**Net spin moment per atom outside the frozen 4f shells and band gap on the k-point mesh for crystals that contain oxygen**

Using r2SCAN as implemented in VASP, the net spin moment per atom outside the frozen 4f shells and band gap on the k-point mesh were calculated for 9 crystals that contain oxygen. The results are shown below. The atomic positions and cell shapes come from an earlier relaxation with PBE+U. Gaps under 0.1 eV are given as zero. No calculation is needed for the mean atomic mass, which is determined by the formula alone.

| crystal | net moment per atom, without frozen 4f (μB) | gap on the k-point mesh (eV) | mean atomic mass (u) |
|---|---|---|---|
| SrHoFe2O5 (P4/nmm) | 0.052 | 0.00 | 49.4 |
| Tb2MnSbO7 (Imma) | 0.364 | 0.00 | 55.1 |
| TmCrO3 (Pnma) | 0.000 | 2.46 | 53.8 |
| LaNd3Cr4O12 (Pm) | 0.000 | 2.35 | 48.6 |
| TbNi2O4 (Cmcm) | 0.429 | 0.00 | 48.6 |
| BaSmMn4O7 (P1) | 0.075 | 0.00 | 47.6 |
| CaTbMn2O6 (Pmn2_1) | 0.700 | 0.00 | 40.5 |
| BaErFe4O7 (P1) | 0.074 | 0.00 | 49.2 |
| ErYFe2O6 (Pmc2_1) | 0.000 | 1.75 | 46.4 |

The 3 crystals that contain terbium have a mean net spin moment per atom outside the frozen 4f shells of 0.498 μB. The others have a mean of 0.034 μB. If we order the crystals by band gap on the k-point mesh, the net spin moment per atom outside the frozen 4f shells mostly falls along the list.